### Computed band gaps across crystals of space group R3m that contain sulfur

This table covers 6 crystals of space group R3m that contain sulfur. Their band gaps come from LDA+SOC calculations run in GPAW. The geometries used here were relaxed with PBE+D3(BJ) in an earlier step. Of the quantities shown, the mean atomic mass is the one set by the formula alone.

```
crystal  band gap (eV)  mean atomic mass (u)
MoTeS            0.287                 85.20
WS2              0.695                 82.65
MoSeS            0.587                 68.99
MoS2             0.653                 53.36
ReSeS            0.000                 99.08
GaS              1.349                 50.89
```

The largest band gap in the table belongs to GaS, at 1.349 eV, and the smallest to ReSeS, at 0.000 eV. In most pairs, the crystal with the higher mean atomic mass has the smaller band gap. WS2 and MoSeS run against this tendency: WS2 has the higher mean atomic mass (82.65 u against 68.99 u), yet its band gap is larger, 0.695 eV against 0.587 eV.